## Density, formation energy and volume per atom of crystals of space group Pm that contain tin

For 10 crystals of space group Pm that contain tin, the density, formation energy and volume per atom were calculated with MACE-MPA-0 using MACE 0.3.16. The results are given in the table.

\begin{tabular}{lrrr}
\hline
crystal & density (g/cm³) & formation energy (eV/atom) & volume per atom (Å³) \\
\hline
Cu2AgPd3Sn2 & 10.08 & -0.26 & 16.300 \\
Zn3Pd3GeSn & 9.18 & -0.32 & 15.979 \\
Ni4SiSn3 & 8.16 & -0.23 & 15.740 \\
Zn3Ag3GeSn & 8.12 & 0.07 & 18.183 \\
BaTiSnPbO6 & 7.27 & -2.39 & 13.873 \\
Hf2Si2GeSnN8 & 6.18 & -0.79 & 13.749 \\
Ge6Sn2TeSe7 & 5.51 & -0.25 & 25.494 \\
Ge6SnC & 5.50 & 0.32 & 21.391 \\
Mg3ZnSn2O8 & 5.14 & -2.19 & 11.615 \\
Si2Ge3SnP8 & 3.46 & 0.11 & 21.983 \\
\hline
\end{tabular}

Sorting the crystals by formation energy does not produce any clear ordering in density. With 10.08 g/cm³, the density of Cu2AgPd3Sn2 is the highest in the set. With 3.46 g/cm³, that of Si2Ge3SnP8 is the lowest.

The calculations give no information on the synthesizability of all of these crystals. Several exist only as computed structures.